### Maximum zone-centre phonon frequency without LO shift, formation energy, mean nearest-neighbour distance and minimum optical phonon frequency across crystals that contain iron

MACE-MPA-0 calculations in MACE 0.3.16 gave the maximum zone-centre phonon frequency without LO shift, formation energy, mean nearest-neighbour distance and minimum optical phonon frequency listed here for 17 crystals that contain iron.

| crystal | structure | max. phonon at Γ, no LO shift (cm⁻¹) | formation energy (eV/atom) | mean nearest-neighbour distance (Å) | min. optical phonon at Γ (cm⁻¹) |
|---|---|---|---|---|---|
| La2FeSnS6 | Fm-3m | 329 | −0.949 | 2.5324 | −166.4 |
| FeCoB2 | P2_1/m | 702 | −0.370 | 1.9593 | 173.4 |
| FeIrP | Amm2 | 409 | −0.366 | 2.2513 | 73.7 |
| Fe2HgS4 | spinel | 368 | −0.263 | 2.3371 | 57.6 |
| Fe2CoPtB2 | Fmm2 | 525 | −0.206 | 2.1760 | 41.1 |
| FeNi2Pt | P2/m | 258 | −0.139 | 2.5109 | 84.8 |
| FePd3Pt4 | P-4m2 | 214 | −0.107 | 2.7374 | 85.1 |
| Fe2Co3Pt | Cmmm | 243 | −0.021 | 2.4657 | −33.4 |
| Fe3Co3Ni4 | P4mm | 254 | −0.016 | 2.4901 | 65.6 |
| Fe5Pd3Pt2 | R-3m | 190 | −0.010 | 2.6230 | 17.3 |
| TaNbIn2Fe4 | R-3m | 223 | 0.026 | 2.6754 | 110.5 |
| InFeAgPd | F-43m | 161 | 0.034 | 2.7955 | 102.4 |
| VFe2Sn | Ama2 | 226 | 0.037 | 2.4961 | 32.5 |
| FeCoNi2 | F-43m | 230 | 0.045 | 2.4507 | 179.9 |
| Fe5Ni | P-3m1 | 205 | 0.092 | 2.5399 | 44.4 |
| FeCo3Cu3W | P-4m2 | 250 | 0.155 | 2.5309 | 99.2 |
| Fe2CuAuSb2 | P-4m2 | 182 | 0.194 | 2.6898 | 60.5 |

On the whole, the maximum zone-centre phonon frequency without LO shift is lower where the mean nearest-neighbour distance is larger. Not all crystals follow this. La2FeSnS6 has a larger mean nearest-neighbour distance than FeCoNi2 (2.5324 Å against 2.4507 Å) but a higher maximum zone-centre phonon frequency without LO shift (329 cm⁻¹ against 230 cm⁻¹).

Likewise, FeNi2Pt has a larger mean nearest-neighbour distance than Fe2Co3Pt (2.5109 Å against 2.4657 Å), yet its maximum zone-centre phonon frequency without LO shift is higher, at 258 cm⁻¹ against 243 cm⁻¹. Of all entries, InFeAgPd has the largest mean nearest-neighbour distance (2.7955 Å) and FeCoB2 the smallest mean nearest-neighbour distance (1.9593 Å).

In this table a negative frequency denotes an imaginary mode. Its presence means the structure is unstable as given.